We report the mean nearest-neighbour distance and surface energy of 10 films with (100) faces, calculated at the PET-OMat-S level with UPET 0.3.1.

| crystal | crystal structure | film | mean nearest-neighbour distance (Å) | surface energy (J/m²) |
|---|---|---|---|---|
| B3P2N(100) | Imm2 | 9.0 Å | 1.67 | 1.10 |
| LaFe2AsN(100) | Cmcm | 3.8 Å | 2.02 | 1.26 |
| Mn2InB2(100) | Cmmm | 4.3 Å | 2.07 | 2.16 |
| Si3Ge2C(100) | I-4m2 | 5.5 Å | 2.18 | 1.00 |
| Cr2AsP(100) | Pmn2_1 | 4.7 Å | 2.23 | 1.64 |
| NiGe(100) | Pnma | 10.7 Å | 2.37 | 1.63 |
| Nb2Mo3(100) | C2/m | 19.4 Å | 2.68 | 2.53 |
| ZrGa3(100) | I4/mmm | 3.9 Å | 2.69 | 1.32 |
| ZrAg(100) | P4/nmm | 5.2 Å | 2.93 | 1.52 |
| CaIn(100) | I4/mmm | 7.3 Å | 3.18 | 0.78 |

In this set, surface energy and mean nearest-neighbour distance appear unrelated.